The table below lists the volume per atom and longitudinal speed of sound of 7 crystals that contain tin, all calculated with r2SCAN in VASP.

| crystal | structure | volume per atom (Å³) | longitudinal speed of sound (km/s) |
|---|---|---|---|
| Si13Sn | R3 | 20.96 | 8.06 |
| BaCaSn2O6 | Fm-3m | 13.59 | 6.92 |
| SnO2 | I4_1/amd | 13.59 | 6.26 |
| MgSn3S4 | Pm-3m | 22.94 | 4.86 |
| SnS | rock salt | 24.47 | 4.51 |
| SiSn3 | P-4m2 | 31.16 | 4.27 |
| SnTe | NiAs type | 32.97 | 3.31 |

As a rule, though not in every case, the crystals with a larger volume per atom are those with a lower longitudinal speed of sound. Si13Sn and SnO2 go against this tendency: with a volume per atom of 20.96 Å³, Si13Sn exceeds SnO2 (13.59 Å³) in this respect, yet its longitudinal speed of sound, 8.06 km/s, is higher than that of SnO2, 6.26 km/s.